The effective electron mass, mean nearest-neighbour distance and formation energy of crystals of four elements

This table brings together 14 crystals of four elements and reports their effective electron mass, mean nearest-neighbour distance and formation energy, which we compute with r2SCAN-L in VASP.

```json
[
  {"crystal": "AlAu2BSe4 (I-4)", "electron mass (mₑ)": 0.088, "mean nearest-neighbour distance (Å)": 2.2659, "formation energy (eV/atom)": -0.234},
  {"crystal": "MgZnGe2As4 (I-4)", "electron mass (mₑ)": 0.056, "mean nearest-neighbour distance (Å)": 2.4701, "formation energy (eV/atom)": -0.260},
  {"crystal": "Ga2CdSiAs4 (I-42m)", "electron mass (mₑ)": 0.047, "mean nearest-neighbour distance (Å)": 2.4279, "formation energy (eV/atom)": -0.280},
  {"crystal": "HfTi2SiC4 (P3m1)", "electron mass (mₑ)": 0.693, "mean nearest-neighbour distance (Å)": 1.9880, "formation energy (eV/atom)": -0.312},
  {"crystal": "AlAg2BSe4 (I-4)", "electron mass (mₑ)": 0.158, "mean nearest-neighbour distance (Å)": 2.2729, "formation energy (eV/atom)": -0.396},
  {"crystal": "Zn4CdSe3S2 (I-4m2)", "electron mass (mₑ)": 0.139, "mean nearest-neighbour distance (Å)": 2.4182, "formation energy (eV/atom)": -0.816},
  {"crystal": "AlCd2AgS4 (I-42m)", "electron mass (mₑ)": 0.203, "mean nearest-neighbour distance (Å)": 2.3682, "formation energy (eV/atom)": -0.845},
  {"crystal": "Na2AlBSe4 (I-4)", "electron mass (mₑ)": 0.252, "mean nearest-neighbour distance (Å)": 2.3262, "formation energy (eV/atom)": -0.869},
  {"crystal": "Zn2AlAgS4 (I-42m)", "electron mass (mₑ)": 0.219, "mean nearest-neighbour distance (Å)": 2.3121, "formation energy (eV/atom)": -0.913},
  {"crystal": "Mg2AlCuS4 (I-42m)", "electron mass (mₑ)": 0.262, "mean nearest-neighbour distance (Å)": 2.3096, "formation energy (eV/atom)": -1.263},
  {"crystal": "Mg4CdSe3S2 (I-4m2)", "electron mass (mₑ)": 0.240, "mean nearest-neighbour distance (Å)": 2.5063, "formation energy (eV/atom)": -1.324},
  {"crystal": "KAlC2O6 (R-3)", "electron mass (mₑ)": 1.369, "mean nearest-neighbour distance (Å)": 1.4939, "formation energy (eV/atom)": -2.027},
  {"crystal": "LiAlC2O6 (R-3)", "electron mass (mₑ)": 1.197, "mean nearest-neighbour distance (Å)": 1.4412, "formation energy (eV/atom)": -2.034},
  {"crystal": "HfZn2SnO6 (R3)", "electron mass (mₑ)": 0.312, "mean nearest-neighbour distance (Å)": 2.0388, "formation energy (eV/atom)": -2.213}
]
```

The formation energy and the effective electron mass mostly move in opposite directions in this table. Compare HfTi2SiC4 with Zn2AlAgS4: the formation energy of HfTi2SiC4, -0.312 eV/atom, exceeds that of Zn2AlAgS4, -0.913 eV/atom, yet the effective electron mass of HfTi2SiC4, 0.693 mₑ, is larger than the 0.219 mₑ of Zn2AlAgS4.

A mean effective electron mass of 1.086 mₑ characterizes the 3 crystals that contain carbon, while the remaining crystals average 0.180 mₑ. The effective electron mass ranges from 0.047 mₑ for Ga2CdSiAs4 to 1.369 mₑ for KAlC2O6.